**Point defects in crystals that contain nickel, distance to the site's neighbours, change in volume per atom and substitution energy**

Calculated distance to the site's neighbours, change in volume per atom and substitution energy of 6 point defects in crystals that contain nickel are given below. Method: r2SCAN. Program: unnamed code.

<table>
<tr><th>crystal</th><th>crystal structure</th><th>defect</th><th>mean distance to neighbours (Å)</th><th>change in volume (%)</th><th>substitution energy (eV)</th></tr>
<tr><td>Ni</td><td>fcc</td><td>Sc-doped, cell of 27 atoms</td><td>2.5206</td><td>2.51</td><td>-0.7</td></tr>
<tr><td>In3Ni2</td><td>P-3m1</td><td>Au-doped, cell of 30 atoms</td><td>2.8547</td><td>2.03</td><td>0.2</td></tr>
<tr><td>Ni3Si</td><td>Cu3Au type</td><td>Pd-doped, cell of 32 atoms</td><td>2.5175</td><td>1.64</td><td>0.5</td></tr>
<tr><td>ZnBe6Ni</td><td>R-3m</td><td>Fe-doped, cell of 32 atoms</td><td>2.4542</td><td>1.63</td><td>0.4</td></tr>
<tr><td>AlNi</td><td>CsCl type</td><td>Mn-doped, cell of 32 atoms</td><td>2.4737</td><td>0.22</td><td>1.4</td></tr>
<tr><td>NiSi2</td><td>fluorite</td><td>Cu-doped, cell of 48 atoms</td><td>2.4563</td><td>-0.35</td><td>-0.6</td></tr>
</table>

Of the crystals listed, Au-doped In3Ni2 has the largest distance to the site's neighbours and Fe-doped ZnBe6Ni the smallest. Distance to the site's neighbours and change in volume per atom tend to rise together: where distance to the site's neighbours is larger, change in volume per atom is mostly larger. One exception: Au-doped In3Ni2, with distance to the site's neighbours 2.8547 Å, has a change in volume per atom of 2.03 %, while Sc-doped Ni, with distance to the site's neighbours 2.5206 Å, has 2.51 %. So Au-doped In3Ni2 has the larger distance to the site's neighbours but its change in volume per atom is smaller. The defects are neutral. Energies refer to atoms exchanged with the pure elements.